**Density of states near the Fermi level, mean nearest-neighbour distance and work function for sheets that contain titanium**

Here we collect 6 sheets that contain titanium. For each one the table gives the density of states near the Fermi level, mean nearest-neighbour distance and work function, calculated with rev-vdW-DF2 using VASP 6.6.1.

| crystal | form | DOS within 0.2 eV of the Fermi level (states/eV per atom) | mean nearest-neighbour distance (Å) | work function (eV) |
|---|---|---|---|---|
| TiSnSe3S | single layer | 0.20 | 2.5322 | 5.90 |
| Zr2TiSe6 | 2 layers | 0.16 | 2.6224 | 5.56 |
| TiTe2 | 2 layers | 0.49 | 2.7921 | 5.08 |
| TiSe2 | turned 180°, Se over a deeper Se | 0.33 | 2.5544 | 5.50 |
| TiSeS | single layer | 0.24 | 2.4594 | 5.63 |
| TiS2 | 2 layers | 0.17 | 2.4395 | 5.98 |

The highest density of states near the Fermi level in the table belongs to TiTe2 (0.49 states/eV per atom). The lowest density of states near the Fermi level belongs to Zr2TiSe6 (0.16 states/eV per atom). Crystals with a larger work function tend to have a lower density of states near the Fermi level, though not in every case. An example that breaks the pattern: TiSnSe3S (work function 5.90 eV, density of states near the Fermi level 0.20 states/eV per atom) and Zr2TiSe6 (work function 5.56 eV, density of states near the Fermi level 0.16 states/eV per atom). Although the work function of TiSnSe3S is larger, its density of states near the Fermi level is higher. Averaged over the 3 crystals that contain sulfur, the density of states near the Fermi level is 0.20 states/eV per atom, compared with 0.33 states/eV per atom for the rest.